### Calculated Fermi velocity and density of states near the Fermi level of crystals that contain aluminium

The table lists the Fermi velocity and density of states near the Fermi level of 14 crystals that contain aluminium, calculated with PBE in GPAW 26.7.0. Geometries were taken from a prior relaxation with r2SCAN. The mean atomic mass is not a result of the calculations. It follows from the formula.

```
crystal             mean atomic mass (u)  mean Fermi velocity (×10⁵ m/s)  DOS within 0.2 eV of the Fermi level (states/eV per atom)
TaAlRhRu (P4mm)                    103.0                             4.3                                                       0.60
HfAl (Cmcm)                        102.7                             4.7                                                       0.56
TaAlRu2 (P4/mmm)                   102.5                             4.6                                                       0.23
Al2WMo (C2/m)                       83.4                             6.3                                                       0.52
NbAlRhRu (P4mm)                     81.0                             4.1                                                       0.65
AlSb (Cmcm)                         74.4                             7.2                                                       0.42
AlSb (I-4m2)                        74.4                            11.4                                                       0.39
AlSb (NiAs type)                    74.4                             8.5                                                       0.37
AlWN2 (P3m1)                        59.7                             2.4                                                       0.68
Ti2AlCu (Cmmm)                      46.6                             3.0                                                       1.05
Li2AlRh (F-43m)                     35.9                             7.8                                                       0.33
TiAl3 (Cu3Au type)                  32.2                             5.2                                                       0.58
TiAl3 (Pmm2)                        32.2                             4.5                                                       0.67
TiAl3 (I4/mmm)                      32.2                             4.6                                                       0.43
```

The density of states near the Fermi level ranges from 0.23 states/eV per atom for TaAlRu2 to 1.05 states/eV per atom for Ti2AlCu. Across the table, the Fermi velocity largely falls as the density of states near the Fermi level rises. The trend does not hold for AlSb (Cmcm) compared with TaAlRu2. With a density of states near the Fermi level of 0.42 states/eV per atom against 0.23 states/eV per atom, AlSb (Cmcm) still has the higher Fermi velocity, 7.2 ×10⁵ m/s against 4.6 ×10⁵ m/s.